**Current results on densities of states near the Fermi level for crystals that contain tin**

I have now computed densities of states near the Fermi level for 8 crystals that contain tin with LDA, running GPAW 26.7.0, and the results are collected in the following table. The starting point was a set of structures relaxed earlier with rev-vdW-DF2. The mean atomic mass in the table is not a calculated result. It follows directly from the formula of each crystal.

| crystal | structure | mean atomic mass (u) | DOS within 0.2 eV of the Fermi level (states/eV per atom) |
|---|---|---|---|
| Sn6O | P-31m | 104.04 | 0.5 |
| TiSi2SnC2 | P3m1 | 41.13 | 0.5 |
| TaSnSe4 | P2/m | 102.59 | 0.4 |
| Al2CuSnS5 | P3m1 | 44.06 | 0.3 |
| ZrWSnSe6 | P3m1 | 96.40 | 0.2 |
| WSn2Se4S2 | P3m1 | 89.03 | 0.2 |
| SiSnSbN | P3m1 | 70.64 | 0.1 |
| CdSnSeS | Pm | 85.54 | 0.1 |

The values of density of states near the Fermi level do not follow the mean atomic mass in any obvious way.